Computed band gaps in crystals that contain oxygen

The table below lists the band gaps of 12 crystals that contain oxygen, which I calculated with G0W0@PBEsol in VASP. The crystal structures had been relaxed with PBEsol before these calculations. The mean atomic mass was not a result of the calculations but followed from the formula.

```
crystal                    band gap (eV)  mean atomic mass (u)
NaRhO2 (R-3m)                       2.46                    39
LaScO3 (cubic perovskite)           3.96                    46
LaMg2SbO6 (R-3)                     5.40                    41
KLaHf2O6 (Amm2)                     5.38                    63
Li2TaNbO6 (R3)                      5.14                    38
HfTiO4 (I4_1/a)                     5.13                    48
AgCNO (R3m)                         3.50                    37
SnO2 (rutile)                       2.44                    50
LaAl2GaO6 (R3)                      5.90                    36
AlGaO3 (R3c)                        6.17                    29
MgZn2O3 (R3)                        2.93                    34
MgZnO2 (Pmmn)                       4.34                    30
```

There was no clear trend between the band gap and the mean atomic mass in this set.